## Calculated distance to the site's neighbours, maximum gap near the Fermi level and change in volume per atom of palladium-doped crystals that contain oxygen

We report here the distance to the site's neighbours, maximum gap near the Fermi level and change in volume per atom of 7 palladium-doped crystals that contain oxygen, as calculated at the HSE06 level in the unnamed plane-wave code.

| crystal | crystal structure | defect | mean distance to neighbours (Å) | max. gap near the Fermi level (eV) | change in volume (%) |
|---|---|---|---|---|---|
| SiO2 | P3_221 | Pd-doped, cell of 54 atoms | 1.8872 | 3.775 | 1.130 |
| HfSiO4 | I4_1/amd | Pd-doped, cell of 48 atoms | 1.8572 | 3.637 | 1.884 |
| ZrO2 | P4_2/nmc | Pd-doped, cell of 48 atoms | 1.9944 | 3.590 | 0.809 |
| TiO2 | I4_1/amd | Pd-doped, cell of 30 atoms | 1.9679 | 3.316 | 0.367 |
| MgO | rock salt | Pd-doped, cell of 54 atoms | 2.1993 | 3.284 | 1.101 |
| Ta2O5 | Cmmm | Pd-doped, cell of 28 atoms | 1.9455 | 1.354 | -0.735 |
| AlCuO2 | P6_3/mmc | Pd-doped, cell of 32 atoms | 1.9866 | 1.103 | 0.609 |

At 1.884 %, the change in volume per atom of Pd-doped HfSiO4 is the largest in the set. The smallest value, -0.735 %, belongs to Pd-doped Ta2O5. Broadly speaking, the change in volume per atom follows the maximum gap near the Fermi level: where one is larger, the other is usually larger.

Pd-doped SiO2 and Pd-doped HfSiO4 depart from this pattern: with 3.775 eV against 3.637 eV, Pd-doped SiO2 has the larger maximum gap near the Fermi level, yet its change in volume per atom of 1.130 % is smaller than the 1.884 % found for Pd-doped HfSiO4. A similar maximum gap near the Fermi level does not imply a similar change in volume per atom: Pd-doped HfSiO4 and Pd-doped ZrO2, at 3.637 eV and 3.590 eV, have changes in volume per atom of 1.884 % and 0.809 % respectively.